This table reports calculated surface energy and mean nearest-neighbour distance for 6 films that contain indium. All values come from SevenNet-l3i5 calculations performed in SevenNet 0.13.0.

```
crystal          crystal structure    film  surface energy (J/m²)  mean nearest-neighbour distance (Å)
GaIn4As5(11-20)                R3m   6.4 Å                   0.44                                 2.61
In4P3N(11-20)                  R3m   4.1 Å                   0.39                                 2.34
In4SeS5(100)                    C2  14.6 Å                   0.29                                 2.56
Li2LuIn(110)               Heusler   4.8 Å                   0.51                                 2.97
AlInBSb3(010)                   Cm   4.2 Å                   0.34                                 2.35
InAlN2(11-20)                 P3m1   6.7 Å                   1.23                                 1.92
```

The data do not indicate a systematic dependence of the mean nearest-neighbour distance on the surface energy.